### Maximum shift of a host atom, defect formation energy and density of states near the Fermi level of oxygen interstitials in crystals that contain sulfur

Here we look at 6 oxygen interstitials in crystals that contain sulfur. Their maximum shift of a host atom, defect formation energy and density of states near the Fermi level were calculated in VASP 6.6.1 with PBEsol, and the table below shows the results.

```
crystal	crystal structure	defect	max. shift of a host atom (Å)	defect formation energy (eV)	DOS within 0.4 eV of the Fermi level (states/eV per atom)
Li2Fe2CS	P4mm	O interstitial, cell of 25 atoms	1.1	0.0	0.50
GaCuS2	R-3m	O interstitial, cell of 29 atoms	0.8	-0.9	0.21
PdS	NiAs type	O interstitial, +2% biaxial strain in the (0001) plane, cell of 37 atoms	0.7	-0.3	0.55
Nb4GaS8	F-43m	O interstitial, cell of 27 atoms	0.7	-0.4	0.36
TaSnS2	P6_3/mmc	O interstitial, cell of 33 atoms	0.3	-1.9	0.30
CsCu4S3	P4/mmm	O interstitial, cell of 33 atoms	0.3	-1.0	0.48
```

The density of states near the Fermi level is highest for the O interstitial in PdS, at 0.55 states/eV per atom, and lowest for the O interstitial in GaCuS2, at 0.21 states/eV per atom. As a rule, though not without exceptions, the crystals whose density of states near the Fermi level is higher are also those whose defect formation energy is higher. You can see an exception in the O interstitial in PdS and the O interstitial in Li2Fe2CS: the O interstitial in PdS has the higher density of states near the Fermi level of the two, 0.55 states/eV per atom compared with 0.50 states/eV per atom, and still its defect formation energy (-0.3 eV) is lower than that of the O interstitial in Li2Fe2CS (0.0 eV). The defect energies are for neutral defects, with atoms exchanged with the pure elements.